### Table of films with (110) faces with their surface energy and mean nearest-neighbour distance

Here are 8 films with (110) faces with their surface energy and mean nearest-neighbour distance. The values come from PET-MAD-S 1.6+D3(BJ) calculations run in UPET 0.3.1.

| crystal | crystal structure | film | surface energy (J/m²) | mean nearest-neighbour distance (Å) |
|---|---|---|---|---|
| TiPtGe(110) | half-Heusler | 6.3 Å | 2.34 | 2.5090 |
| ScAlN2(110) | P4/mmm | 6.4 Å | 1.61 | 2.0611 |
| GaCuS2(110) | I-42d | 9.5 Å | 0.72 | 2.2374 |
| InP(110) | zinc blende | 4.2 Å | 0.72 | 2.4877 |
| GaSb(110) | zinc blende | 17.6 Å | 0.70 | 2.6349 |
| KF(110) | rock salt | 11.3 Å | 0.59 | 2.5874 |
| ZnTe(110) | zinc blende | 19.7 Å | 0.48 | 2.6094 |
| KCl(110) | rock salt | 11.3 Å | 0.39 | 3.0674 |

The surface energy and the mean nearest-neighbour distance tend to move in opposite directions here. Where the surface energy is higher, the mean nearest-neighbour distance is usually smaller. A case that breaks the pattern is TiPtGe(110). Its surface energy is higher than that of GaCuS2(110) (2.34 J/m² vs. 0.72 J/m²), and still its mean nearest-neighbour distance is larger, 2.5090 Å against 2.2374 Å for GaCuS2(110). At the top end for mean nearest-neighbour distance is KCl(110) with 3.0674 Å. At the bottom is ScAlN2(110) with 2.0611 Å.